**Films with (100) faces that contain tellurium, calculated mean nearest-neighbour distance, band gap and surface energy**

We calculated mean nearest-neighbour distance, band gap and surface energy for 12 films with (100) faces that contain tellurium with PBEsol. The unnamed code was used for all runs. The results are listed below.

\begin{tabular}{lrrrrr}
\hline
crystal & crystal structure & film & mean nearest-neighbour distance (Å) & band gap (eV) & surface energy (J/m²) \\
\hline
Al2CuAgTe4(100) & I-42m & 12.1 Å & 2.56 & 0.4 & 0.8 \\
Zn5Te2S3(100) & C2 & 4.5 Å & 2.29 & 2.1 & 0.6 \\
Cu3SbTe4(100) & I-42m & 6.0 Å & 2.57 & 0.0 & 0.4 \\
Cd6TeS5(100) & C2 & 18.9 Å & 2.52 & 1.1 & 0.4 \\
Cd4HgTe5(100) & I-4 & 5.1 Å & 2.70 & 1.6 & 0.4 \\
Ag2HgSiTe4(100) & I-42m & 6.3 Å & 2.56 & 1.0 & 0.4 \\
GeSn4Te5(100) & I4 & 14.7 Å & 2.92 & 0.4 & 0.3 \\
Cd5Te3Se2(100) & I-4m2 & 9.0 Å & 2.67 & 1.2 & 0.3 \\
ZnCd2Te3(100) & Imm2 & 8.9 Å & 2.66 & 1.5 & 0.3 \\
MgZnHgTe3(100) & Imm2 & 4.5 Å & 2.66 & 1.7 & 0.2 \\
Pb3Te2S(100) & I4/mmm & 8.9 Å & 2.93 & 0.7 & 0.2 \\
PtSnTe4(100) & C2/m & 10.9 Å & 2.75 & 0.0 & 0.1 \\
\hline
\end{tabular}

- A larger mean nearest-neighbour distance tends to go with a lower surface energy. This is a tendency, not a strict rule.
- Cd4HgTe5(100) and ZnCd2Te3(100) go against this tendency. Cd4HgTe5(100) has the larger mean nearest-neighbour distance of the two (2.70 Å against 2.66 Å). Yet its surface energy is higher: 0.4 J/m² against 0.3 J/m².
- GeSn4Te5(100) and MgZnHgTe3(100) also break the trend. The mean nearest-neighbour distance is larger for GeSn4Te5(100): 2.92 Å against 2.66 Å. The surface energy of GeSn4Te5(100) is nevertheless higher than that of MgZnHgTe3(100), at 0.3 J/m² against 0.2 J/m².
- Al2CuAgTe4(100) and Cu3SbTe4(100) have nearly the same mean nearest-neighbour distance, 2.56 Å and 2.57 Å. Their surface energies differ clearly: 0.8 J/m² against 0.4 J/m².